Below are the maximum zone-centre phonon frequency without LO shift, density and minimum optical phonon frequency of 13 crystals that contain silver, obtained from PBE calculations in VASP.

| crystal | structure | max. phonon at Γ, no LO shift (cm⁻¹) | density (g/cm³) | min. optical phonon at Γ (cm⁻¹) |
|---|---|---|---|---|
| AgNO3 | R3m | 1293.65 | 4.223 | -160.43 |
| Ca2InAgO4 | P4/mmm | 782.97 | 4.356 | -165.77 |
| Ag2SiF6 | Fm-3m | 683.26 | 4.879 | -93.32 |
| CsAgO | I4/mmm | 465.50 | 4.986 | 34.41 |
| LaAl3Ag | I4mm | 322.88 | 5.115 | 88.36 |
| AgInTe2 | I-42d | 154.47 | 5.661 | 31.04 |
| Al2CuAg | P2/m | 319.60 | 6.075 | 97.84 |
| Al2CuAg | Imm2 | 312.89 | 6.088 | 88.87 |
| AlAgO2 | P6_3/mmc | 756.67 | 6.091 | 49.02 |
| AgSn3 | Cu3Au type | 100.88 | 7.566 | 27.38 |
| CdAg2Ge | Heusler | 111.82 | 8.594 | 72.56 |
| InCuAgPd | P3m1 | 200.24 | 9.478 | 62.77 |
| TaCo2Ag | Heusler | 229.10 | 12.304 | 153.28 |

- The density broadly decreases as the maximum zone-centre phonon frequency without LO shift increases across the table.
- The trend does not hold for AlAgO2 relative to LaAl3Ag. The maximum zone-centre phonon frequency without LO shift is higher for AlAgO2 (756.67 cm⁻¹) than for LaAl3Ag (322.88 cm⁻¹), while the density is higher for AlAgO2 (6.091 g/cm³) than for LaAl3Ag (5.115 g/cm³).
- A further exception is TaCo2Ag, which has a higher maximum zone-centre phonon frequency without LO shift than AgSn3 (229.10 cm⁻¹ against 100.88 cm⁻¹) but a higher density (12.304 g/cm³ against 7.566 g/cm³).
- No crystal in the table exceeds TaCo2Ag in density, at 12.304 g/cm³, and none falls below AgNO3, at 4.223 g/cm³.
- A mean density of 4.914 g/cm³ is found for the 4 crystals that contain oxygen, compared with 7.307 g/cm³ for all others.

A negative number among the tabulated phonon frequencies stands for an imaginary mode. Such a mode signals that this form of the structure is not stable.